**Computed minimum optical phonon frequency and maximum zone-centre phonon frequency without LO shift for crystals of space group P3m1 that contain nitrogen**

Below are 13 crystals of space group P3m1 that contain nitrogen with their minimum optical phonon frequency and maximum zone-centre phonon frequency without LO shift. The values come from calculations with PET-OMat-S, run in UPET. The mean atomic mass is fixed by the formula. It is not an output of the calculations.

| crystal | min. optical phonon at Γ (cm⁻¹) | mean atomic mass (u) | max. phonon at Γ, no LO shift (cm⁻¹) |
|---|---|---|---|
| HfTi2CN2 | 132.11 | 52.4 | 626.6 |
| EuSnN2 | 76.96 | 74.7 | 577.5 |
| YScInN3 | 99.09 | 48.5 | 574.2 |
| ZrHfRuN3 | 104.20 | 68.8 | 543.7 |
| EuSiN2 | 157.18 | 52.0 | 979.4 |
| HfTiVN3 | 121.10 | 53.2 | 551.4 |
| Al4GaIn7N12 | 76.22 | 47.9 | 714.9 |
| AlIn7Sb5N3 | -208.29 | 92.6 | 714.2 |
| AlGaSbN | 67.88 | 58.1 | 732.0 |
| ZrNb2MoN4 | 111.16 | 53.6 | 523.4 |
| AlGaAsN | 92.23 | 46.4 | 639.8 |
| TaMo2CN2 | 131.19 | 68.8 | 695.6 |
| TiCrWN3 | 63.58 | 54.3 | 580.5 |

No clear link between maximum zone-centre phonon frequency without LO shift and minimum optical phonon frequency appears in these data. At 979.4 cm⁻¹, the maximum zone-centre phonon frequency without LO shift of EuSiN2 is the highest here. The maximum zone-centre phonon frequency without LO shift of ZrNb2MoN4, 523.4 cm⁻¹, is the lowest.

Read negative values in the phonon table as imaginary frequencies. Any imaginary frequency marks the structure as unstable in this form.